## Computed density and mean nearest-neighbour distance for crystals of space group I-4m2 that contain silicon

For this numerical experiment the density and mean nearest-neighbour distance of 13 crystals of space group I-4m2 that contain silicon were calculated with MACE-MPA-0, using MACE, and the results are collected in the following table. The mean atomic mass is included for comparison. It follows from the formula and is not an outcome of the calculations.

```
crystal,density (g/cm³),mean atomic mass (u),mean nearest-neighbour distance (Å)
HfNbSiGeO8,6.106,41.7,1.7734
Hf2SiPbO8,7.919,60.0,1.8887
ZrCoNiSi2,6.454,53.0,2.3835
HfCoNiSi2,8.628,70.5,2.3835
Hf2SiGeO8,7.085,48.8,1.7712
NbCoNiSi2,6.992,53.3,2.3349
PtSi,11.905,111.6,2.4799
NbAlSi2O8,4.179,25.3,1.6984
Mn2NiSi,7.238,49.2,2.4966
YNbSi2O8,4.390,30.5,1.7395
SiGe2,4.324,57.8,2.4249
HfTiSiGeO8,5.773,37.9,1.7574
HfSiO4,6.526,45.1,1.8433
```

A general tendency emerges from the data, in that a higher mean atomic mass is usually found in crystals with a larger mean nearest-neighbour distance. An exception to the trend appears when Mn2NiSi is compared with Hf2SiPbO8. The mean nearest-neighbour distance of Mn2NiSi, 2.4966 Å, is larger than that of Hf2SiPbO8, 1.8887 Å, and still its mean atomic mass is lower, 49.2 u against 60.0 u. For PtSi the mean nearest-neighbour distance is 2.4799 Å and for Mn2NiSi it is 2.4966 Å, so the two hardly differ, yet the mean atomic mass amounts to 111.6 u in the first case and 49.2 u in the second.